For each of 9 films that contain tantalum, surface energy and mean nearest-neighbour distance are given. These were obtained with SevenNet-0, run in SevenNet 0.13.0.

| crystal | crystal structure | film | surface energy (J/m²) | mean nearest-neighbour distance (Å) |
|---|---|---|---|---|
| LaTaO4(010) | Cmc2_1 | 7.5 Å | 0.71 | 2.032 |
| TaNb(010) | Cmme | 4.7 Å | 2.24 | 2.707 |
| TaMoN2(10-10) | P-3m1 | 9.9 Å | 1.05 | 2.130 |
| TaW6(010) | Fmmm | 4.5 Å | 2.88 | 2.519 |
| TaNb2P3(11-20) | P-6m2 | 8.3 Å | 1.86 | 2.493 |
| TaAlO4(100) | C2/m | 11.6 Å | 1.33 | 1.874 |
| Ta2WMo(010) | Immm | 9.2 Å | 2.50 | 2.718 |
| HfTa2Si6(001) | C222 | 19.9 Å | 1.56 | 2.579 |
| TaV(100) | P2_1/m | 8.3 Å | 2.99 | 2.598 |

A tendency is seen: as the mean nearest-neighbour distance rises, the surface energy mostly rises with it. Against this trend, the surface energy of TaNb(010) (2.24 J/m²) is lower than that of TaW6(010) (2.88 J/m²), even though the mean nearest-neighbour distance of TaNb(010) (2.707 Å) is larger than that of TaW6(010) (2.519 Å). The tendency is also broken by Ta2WMo(010) and TaV(100). The mean nearest-neighbour distance of Ta2WMo(010) is larger than that of TaV(100) (2.718 Å compared with 2.598 Å), yet Ta2WMo(010) shows a lower surface energy (2.50 J/m² compared with 2.99 J/m²).